Computed basal-plane product of resistivity and mean free path and elastic constant C44 for a set of crystals of three elements

The following table holds the basal-plane product of resistivity and mean free path and elastic constant C44 of 7 crystals of three elements. The values come from calculations in the unnamed code with PBEsol.

```
crystal  structure  basal-plane product of resistivity and mean free path (×10⁻¹⁶ Ω m²)  C44 (GPa)
LiLaSi    P6_3/mmc                                                               59.364       47.6
Nb2RuMo     P4/mmm                                                               14.256       80.0
HfVN2          R3m                                                               13.925       64.3
InAuPd2       P3m1                                                                9.596       42.4
TiAl2Rh      P-6m2                                                                7.996       99.2
NaCuSi    P6_3/mmc                                                                7.022       20.4
TaVW2       P4/mmm                                                                6.175       73.4
```

The basal-plane product of resistivity and mean free path is largest for LiLaSi, at 59.364 ×10⁻¹⁶ Ω m², and smallest for TaVW2, at 6.175 ×10⁻¹⁶ Ω m². In this set, the basal-plane product of resistivity and mean free path does not follow the elastic constant C44 in any clear way.